Computed elastic constant C11, Young's modulus, elastic constant C33 and Debye temperature for crystals that contain cadmium

Calculations with PBEsol in GPAW 26.7.0 gave the elastic constant C11, Young's modulus, elastic constant C33 and Debye temperature listed here for 12 crystals that contain cadmium.

```
crystal     structure  C11 (GPa)  Young's modulus (GPa)  C33 (GPa)  elastic Debye temperature (K)
Cd2HgTe2Se      I-4m2      69.60                  39.23         55                            157
MgCdHgSe3        P3m1      76.18                  40.23         77                            178
InCd2AgSe4      I-42m      65.48                  41.17         65                            180
ZnCd2Te2Se       P3m1      66.76                  41.98         82                            177
Cd2HgSe2S       I-4m2      81.71                  42.61         66                            176
NaCdP          P6_3mc      99.79                  43.03         37                            242
CdHgS2          P-4m2      89.93                  45.91         73                            188
CaCd2Sb2        P-3m1      85.38                  51.73         71                            198
AlCd2AgS4       I-42m      84.40                  52.97         80                            247
ZnCdSeS          P3m1      84.41                  57.51        118                            239
CdPbTeSe          R3m      84.12                  58.04         76                            183
CdSn2Se2S        P3m1      97.12                  66.25         82                            232
```

On the whole, the elastic constant C11 rose with the Debye temperature, though not in every case. InCd2AgSe4 and Cd2HgSe2S went against this. InCd2AgSe4 had the higher Debye temperature, 180 K against 176 K, but its elastic constant C11, 65.48 GPa, was lower than the 81.71 GPa of Cd2HgSe2S. For elastic constant C11, the extremes were NaCdP at 99.79 GPa and InCd2AgSe4 at 65.48 GPa. A close match in Debye temperature between ZnCd2Te2Se and Cd2HgSe2S, 177 K and 176 K, did not carry over to the elastic constant C11, which was 66.76 GPa and 81.71 GPa. Taken as a group, the 8 crystals that contain selenium averaged 78.17 GPa in elastic constant C11, the remaining ones 89.88 GPa.